# Calculated formation energy, volume per atom and density for crystals of space group Pmm2 that contain carbon

Using SevenNet with SevenNet-l3i5, we computed the formation energy, volume per atom and density of 14 crystals of space group Pmm2 that contain carbon. The results are listed in the table. The mean atomic mass was not calculated in the runs. It was worked out from the chemical formula.

| crystal | mean atomic mass (u) | formation energy (eV/atom) | volume per atom (Å³) | density (g/cm³) |
|---|---|---|---|---|
| Nb2CN | 52.96 | -0.7489 | 11.51 | 7.641 |
| VWCN | 65.20 | -0.5513 | 9.70 | 11.158 |
| TaWCN | 97.70 | -0.5063 | 10.70 | 15.166 |
| NbWCN | 75.69 | -0.4605 | 10.88 | 11.548 |
| BC2O | 12.71 | -0.2897 | 9.59 | 2.201 |
| TiMoC2 | 41.96 | -0.2725 | 10.26 | 6.792 |
| WMoC2 | 75.95 | -0.2014 | 10.56 | 11.947 |
| BC2N | 12.21 | -0.1871 | 5.93 | 3.419 |
| TaMoC2 | 75.23 | -0.1731 | 10.93 | 11.432 |
| Na2Mg2SeC | 30.93 | -0.1105 | 22.23 | 2.310 |
| CrMoC2 | 42.99 | -0.0163 | 9.48 | 7.530 |
| RuWCN | 77.73 | 0.2685 | 10.24 | 12.606 |
| SiC | 20.05 | 0.4908 | 11.06 | 3.011 |
| GeSnPb3C3 | 106.12 | 1.0550 | 20.67 | 8.525 |

The highest formation energy in the table was found for GeSnPb3C3, at 1.0550 eV/atom, while the lowest formation energy was that of Nb2CN, at -0.7489 eV/atom. No clear relation between density and formation energy could be seen in this table. The 6 crystals that contain nitrogen had a mean formation energy of -0.3643 eV/atom, while the mean for the remaining crystals was 0.0603 eV/atom.

The calculations did not establish whether all of the crystals can be synthesised, and some of them are known only on paper.